Using VASP 6.6.1 at the PBE level, I obtained the formation energy and net spin moment per atom outside the frozen 4f shells for 16 crystals that contain iron, as tabulated below.

```
crystal      structure  formation energy (eV/atom)  net moment per atom, without frozen 4f (μB)
ErTiFe11          Imm2                      -0.087                                          1.6
SmInFe5       P6_3/mmc                      -0.017                                          1.5
TbV2Fe10          Immm                      -0.070                                          1.3
Tb3In2Fe6        Im-3m                      -0.009                                          1.1
SmFe6Ge6          Cmcm                      -0.260                                          0.9
Er3Fe7C2      P6_3/mmc                      -0.146                                          0.8
Tb3CdFe2         Fd-3m                       0.053                                          0.5
PrGa8Fe4        I4/mmm                      -0.267                                          0.5
Nd3Al6Fe2Co       R-3m                      -0.344                                          0.4
SmAl3Fe2          Pbcm                      -0.168                                          0.3
Er6Fe16Ge7       Fm-3m                      -0.285                                          0.2
ErFe4As12         Im-3                      -0.345                                          0.1
Tb3Fe4Sn4         Fmm2                      -0.241                                          0.0
DyFe6Ni6B6        C2/m                      -0.313                                          0.0
Tm3Fe4Ge4         Immm                      -0.498                                          0.0
Sm3Fe4Ru4B6       Fmmm                      -0.383                                          0.0
```

A larger net spin moment per atom outside the frozen 4f shells mostly goes along with a higher formation energy in this set. An exception: Nd3Al6Fe2Co has a larger net spin moment per atom outside the frozen 4f shells than Tb3Fe4Sn4 (0.4 μB against 0.0 μB), yet its formation energy of -0.344 eV/atom is lower than the -0.241 eV/atom of Tb3Fe4Sn4. ErTiFe11 and Tb3CdFe2 form a further counterexample. Here ErTiFe11 has the larger net spin moment per atom outside the frozen 4f shells, 1.6 μB compared with 0.5 μB for Tb3CdFe2, whereas its formation energy, -0.087 eV/atom, is lower than the 0.053 eV/atom found for Tb3CdFe2. Of all entries, Tb3CdFe2 has the highest formation energy (0.053 eV/atom) and Tm3Fe4Ge4 the lowest (-0.498 eV/atom).